## Calculated maximum shift of a host atom, defect formation energy and outward shift of the neighbours for point defects in crystals that contain antimony

Listed below are 6 point defects in crystals that contain antimony with their maximum shift of a host atom, defect formation energy and outward shift of the neighbours, all calculated in SIESTA 5.4.2 with LDA.

| crystal | crystal structure | defect | max. shift of a host atom (Å) | defect formation energy (eV) | mean outward shift of neighbours (Å) |
|---|---|---|---|---|---|
| SnBiSbTe4 | R3m | Sn-on-Bi antisite, cell of 28 atoms | 0.11 | −0.1 | −0.02 |
| BiSbTe3 | R-3m | Bi vacancy, cell of 29 atoms | 0.36 | 2.3 | 0.01 |
| AlIn2SbP2 | P-3m1 | In vacancy, cell of 23 atoms | 0.39 | 0.9 | 0.12 |
| Ge2Sb2Te5 | P-3m1 | Sb-on-Te antisite (next to 6 Ge), cell of 36 atoms | 0.08 | 0.6 | −0.08 |
| Li3Sb | Fm-3m | Sb vacancy, cell of 31 atoms | 0.15 | 3.8 | −0.08 |
| In2Au2BiSb | P-4m2 | In vacancy (site 1 of 2), cell of 23 atoms | 0.24 | 1.4 | 0.05 |

A larger maximum shift of a host atom mostly goes with a larger outward shift of the neighbours. Compared with the In vacancy in In2Au2BiSb, the Bi vacancy in BiSbTe3 has the larger maximum shift of a host atom (0.36 Å against 0.24 Å) and still the smaller outward shift of the neighbours (0.01 Å against 0.05 Å).

The defects carry no charge, and the energies assume exchange of atoms with the pure elements.